Here we collect 13 films that contain scandium. For each one the table gives the band gap, electron affinity and ionisation energy, calculated with LAK using VASP. Structure relaxation was done beforehand, using PBEsol.

```json
[
  {"crystal": "ScInO3(100)", "crystal structure": "C2/m", "film": "11.5 Å", "band gap (eV)": 2.6, "electron affinity (eV)": 3.849, "ionisation energy (eV)": 6.44},
  {"crystal": "ScCuS2(11-20)", "crystal structure": "P3m1", "film": "9.3 Å", "band gap (eV)": 1.4, "electron affinity (eV)": 3.696, "ionisation energy (eV)": 5.07},
  {"crystal": "ScInN2(001)", "crystal structure": "I4_1/amd", "film": "4.5 Å", "band gap (eV)": 0.4, "electron affinity (eV)": 3.476, "ionisation energy (eV)": 3.89},
  {"crystal": "ScTlSe2(11-20)", "crystal structure": "R-3m", "film": "3.9 Å", "band gap (eV)": 2.4, "electron affinity (eV)": 3.388, "ionisation energy (eV)": 5.82},
  {"crystal": "Sc5Al3In2N10(11-20)", "crystal structure": "–", "film": "8 Å, In at the surface", "band gap (eV)": 0.5, "electron affinity (eV)": 3.295, "ionisation energy (eV)": 3.81},
  {"crystal": "Sc2GaN3(10-10)", "crystal structure": "P-3m1", "film": "10.8 Å", "band gap (eV)": 1.4, "electron affinity (eV)": 3.117, "ionisation energy (eV)": 4.47},
  {"crystal": "YSc4N5(110)", "crystal structure": "I4/m", "film": "10.2 Å", "band gap (eV)": 1.1, "electron affinity (eV)": 3.106, "ionisation energy (eV)": 4.16},
  {"crystal": "ScIn2N3(110)", "crystal structure": "–", "film": "11 Å, Sc at the surface", "band gap (eV)": 1.0, "electron affinity (eV)": 2.762, "ionisation energy (eV)": 3.72},
  {"crystal": "Sc2AlN3(001)", "crystal structure": "Immm", "film": "18.3 Å", "band gap (eV)": 1.1, "electron affinity (eV)": 2.494, "ionisation energy (eV)": 3.62},
  {"crystal": "ScAlInN3(010)", "crystal structure": "Imm2", "film": "8.9 Å", "band gap (eV)": 2.1, "electron affinity (eV)": 2.403, "ionisation energy (eV)": 4.49},
  {"crystal": "ScAlN2(001)", "crystal structure": "I4_1/amd", "film": "4.2 Å", "band gap (eV)": 1.4, "electron affinity (eV)": 2.377, "ionisation energy (eV)": 3.80},
  {"crystal": "ScN(11-20)", "crystal structure": "P6_3/mmc", "film": "9.2 Å", "band gap (eV)": 1.2, "electron affinity (eV)": 2.063, "ionisation energy (eV)": 3.27},
  {"crystal": "Y2ScAlO6(11-20)", "crystal structure": "P-6m2", "film": "7.0 Å", "band gap (eV)": 3.7, "electron affinity (eV)": 1.741, "ionisation energy (eV)": 5.41}
]
```

ScInO3(100) comes out on top in ionisation energy, at 6.44 eV, while ScN(11-20) sits at the bottom with 3.27 eV. If you compare pairs of crystals, the one with the higher ionisation energy mostly also has the larger band gap. Compare ScInN2(001) with ScN(11-20): ScInN2(001) has a higher ionisation energy (3.89 eV versus 3.27 eV), and still its band gap of 0.4 eV is smaller than the 1.2 eV of ScN(11-20). YSc4N5(110) is also an exception when compared with ScAlN2(001). Its ionisation energy is higher, 4.16 eV compared with 3.80 eV, while its band gap is smaller, 1.1 eV compared with 1.4 eV. The mean ionisation energy is 3.91 eV for the 9 crystals that contain nitrogen and 5.69 eV for all others.